### The minimum direct gaps of crystals that contain arsenic

Using VASP at the B3LYP level, we obtain the minimum direct gaps for 14 crystals that contain arsenic. The table below summarizes them. The geometries rest on PBEsol, with which we relax each crystal before the calculations reported here. We derive the mean atomic mass from the formula alone, not from the calculations.

```
crystal      structure  minimum direct gap (eV)  mean atomic mass (u)
Li3As         P6_3/mmc                     3.18                  23.9
BAs           wurtzite                     3.55                  42.9
Ca5As3H       P6_3/mcm                     1.65                  47.4
AlAs       zinc blende                     3.25                  51.0
BiAsO4          P2_1/c                     5.24                  58.0
Ga2AsP             R3m                     2.15                  61.3
AlInAsP         Pmn2_1                     2.10                  61.9
Al3InAs4           R3m                     2.11                  61.9
Al2InAs3         I-4m2                     2.24                  65.6
GaAs          wurtzite                     1.66                  72.3
AlGaInAs3         P3m1                     1.31                  72.7
AlIn2As3          P3m1                     1.45                  80.2
AlIn3As4          P3m1                     1.19                  83.9
Ga2SbAs          P-4m2                     0.94                  84.0
```

The minimum direct gap and the mean atomic mass largely run against each other: where the minimum direct gap is larger, the mean atomic mass is usually lower. Compare Al2InAs3 with Ca5As3H. The minimum direct gap of Al2InAs3 is larger (2.24 eV against 1.65 eV), while its mean atomic mass is higher (65.6 u against 47.4 u). A comparison of BiAsO4 with Li3As gives one more exception. The minimum direct gap is larger for BiAsO4 (5.24 eV) than for Li3As (3.18 eV), but the mean atomic mass is higher for BiAsO4 (58.0 u) than for Li3As (23.9 u). A mean minimum direct gap of 1.51 eV characterizes the 4 crystals that contain gallium, compared with 2.60 eV for the others. The minimum direct gap hardly separates Ca5As3H from GaAs (1.65 eV against 1.66 eV), but the mean atomic mass does: 47.4 u for Ca5As3H, 72.3 u for GaAs.